For this screening we calculated the mean nearest-neighbour distance and minimum direct gap of 10 crystals of two elements using WC as implemented in Quantum ESPRESSO 7.5, and the results are collected in the table.

| crystal | structure | mean nearest-neighbour distance (Å) | minimum direct gap (eV) |
|---|---|---|---|
| CaTe | rock salt | 3.15 | 2.51 |
| MgSe | NiAs type | 2.73 | 2.32 |
| Sc2S3 | C2/m | 2.49 | 1.20 |
| Ag2Se | Pn-3m | 2.42 | 1.39 |
| Y2O3 | P-3m1 | 2.26 | 4.54 |
| ScN | P6_3/mmc | 2.13 | 1.08 |
| GaN | wurtzite | 1.95 | 1.81 |
| WO3 | P6/mmm | 1.90 | 1.39 |
| WO3 | P4/nmm | 1.83 | 0.60 |
| Si3N4 | P6_3/m | 1.74 | 4.36 |

Sorting by mean nearest-neighbour distance leaves the minimum direct gap without a clear pattern. Among these crystals, Y2O3 has the largest minimum direct gap, at 4.54 eV, while WO3 (P4/nmm) has the smallest minimum direct gap, at 0.60 eV.